### Calculated mean nearest-neighbour distance and work function for films that contain barium

The table below lists mean nearest-neighbour distance and work function for 21 films that contain barium, all calculated with PBEsol in GPAW.

```
crystal	crystal structure	film	mean nearest-neighbour distance (Å)	work function (eV)
CsBa2(110)	–	8 Å, Ba at the surface	4.5350	2.5
Ba3Sr(110)	Fm-3m	6.8 Å	4.0405	2.5
BaTl2(10-10)	P6_3/mmc	18.2 Å	3.2590	4.0
Ba2P(10-11)	R-3m	11.7 Å	3.0781	2.0
BaLiBi(11-20)	P-6m2	7.3 Å	2.9512	3.2
Ba3Au8Sn7(11-20)	–	8 Å, Au at the surface	2.9288	3.8
Ba2SiGe(010)	Amm2	10.0 Å	2.8996	2.7
BaAl4(100)	I4/mmm	9.0 Å	2.8353	3.5
Ba3Al2Si2(010)	Immm	5.0 Å	2.8030	2.1
BaAlSi(11-20)	P-6m2	10.7 Å	2.7947	3.3
BaAgAs(11-20)	P6_3/mmc	6.8 Å	2.7929	3.7
BaGe3(10-11)	P6_3/mmc	7.7 Å	2.7904	3.8
BaGe2(110)	I4_1/amd	5.0 Å	2.7534	2.8
BaMg2Ge2(100)	I4/mmm	4.6 Å	2.7311	2.8
BaZn2BiAs(101)	–	8 Å, Bi at the surface	2.6826	3.7
BaScGa8(010)	C2/m	4.6 Å	2.6619	3.9
BaCu2SbAs(101)	–	8 Å, Sb at the surface	2.6093	4.6
BaCa2Si6(11-20)	–	12 Å, Ba at the surface	2.5941	3.0
BaRu2As2(101)	I4/mmm	11.8 Å	2.5920	4.3
Ba2N(11-20)	R-3m	7.9 Å	2.5002	2.0
Ba2Li2CS(11-20)	P-6m2	4.1 Å	2.4285	2.1
```

Crystals that contain arsenic (4 of them) average 4.1 eV in work function, compared with 2.9 eV for the remainder. Knowing the work function of a crystal here tells you little about its mean nearest-neighbour distance.